**Calculated minimum direct gap and formation energy of crystals of two elements**

Using PBE+D3(BJ) as implemented in VASP, the minimum direct gap and formation energy were computed for 12 crystals of two elements. The table summarizes these values.

| crystal | structure | minimum direct gap (eV) | formation energy (eV/atom) |
|---|---|---|---|
| GeSe2 | Ibam | 0.854 | -0.1807 |
| WS3 | P4/mbm | 1.077 | -0.2005 |
| Sb2Se3 | Pnnm | 0.289 | -0.2279 |
| GaTe | C2/m | 0.770 | -0.3093 |
| PI3 | R-3 | 2.034 | -0.3789 |
| PtO2 | P6_3mc | 1.905 | -0.4602 |
| CdS | zinc blende | 1.115 | -0.6728 |
| CdCl2 | fluorite | 2.440 | -0.9874 |
| BiCl3 | P-3 | 3.266 | -1.0782 |
| CdCl2 | R-3m | 3.620 | -1.1846 |
| CdCl2 | P-3m1 | 3.553 | -1.1847 |
| CrO3 | Ama2 | 1.999 | -1.6377 |

As a rule, though not without exceptions, the crystals whose minimum direct gap is larger are those whose formation energy is lower. The comparison of BiCl3 with CrO3 runs against this pattern. Although BiCl3 has a larger minimum direct gap (3.266 eV versus 1.999 eV), its formation energy of -1.0782 eV/atom is higher than that of CrO3 (-1.6377 eV/atom). GeSe2 and Sb2Se3 also do not follow the tendency. Of the two, GeSe2 has the larger minimum direct gap, 0.854 eV against 0.289 eV. Its formation energy, however, is higher, at -0.1807 eV/atom against -0.2279 eV/atom for Sb2Se3. The values of formation energy span the interval between CrO3, at -1.6377 eV/atom, and GeSe2, at -0.1807 eV/atom.